# Computed band gap and volume per atom across crystals of space group P1 that contain sulfur

The following table gives band gap and volume per atom for each of 10 crystals of space group P1 that contain sulfur, as calculated at the PBE level in VASP.

```
crystal,band gap (eV),volume per atom (Å³)
SnPb2S3,0.6,26.83
ZrS,0.0,18.97
Mg3S2,0.0,19.93
MgCd2S3,1.5,25.09
Li2S,3.2,15.64
Sn3Se2S,0.6,27.95
Be3S5,1.2,16.71
Cu2PbS4,0.0,22.51
BaS,2.5,41.02
Zn4SeS3,1.7,21.06
```

The band gap does not follow the volume per atom in any evident way for this set of crystals.